Mean nearest-neighbour distance and elastic constant C33 across crystals that contain chlorine

The rows hold 8 crystals that contain chlorine. Their mean nearest-neighbour distance and elastic constant C33 are calculated values, obtained with PET-OMat-S in UPET. The mean atomic mass was not computed. It is read off the chemical formula.

| crystal | structure | mean atomic mass (u) | mean nearest-neighbour distance (Å) | C33 (GPa) |
|---|---|---|---|---|
| CuCl | wurtzite | 49.50 | 2.318 | 78.3 |
| SrClF | P4/nmm | 47.36 | 2.721 | 65.0 |
| Rb2AlTlCl6 | P4/mmm | 61.50 | 2.769 | 32.9 |
| CsK3Cl4 | R-3m | 49.00 | 3.250 | 23.6 |
| Cd2AsCl | R-3m | 83.80 | 2.844 | 49.0 |
| Cs2CdPbBr2Cl4 | P4/mmm | 88.70 | 2.971 | 43.9 |
| BaZrPCl | R3m | 73.74 | 2.794 | 66.3 |
| Na2CuCl3 | P-3m1 | 35.98 | 2.707 | 55.3 |

The elastic constant C33 ranges from 23.6 GPa for CsK3Cl4 to 78.3 GPa for CuCl. Elastic constant C33 and mean nearest-neighbour distance run in opposite directions, as a rule. A higher elastic constant C33 mostly comes with a smaller mean nearest-neighbour distance. One exception is Cd2AsCl. Its elastic constant C33 is higher than that of Rb2AlTlCl6, 49.0 GPa against 32.9 GPa. Yet its mean nearest-neighbour distance is larger, 2.844 Å against 2.769 Å.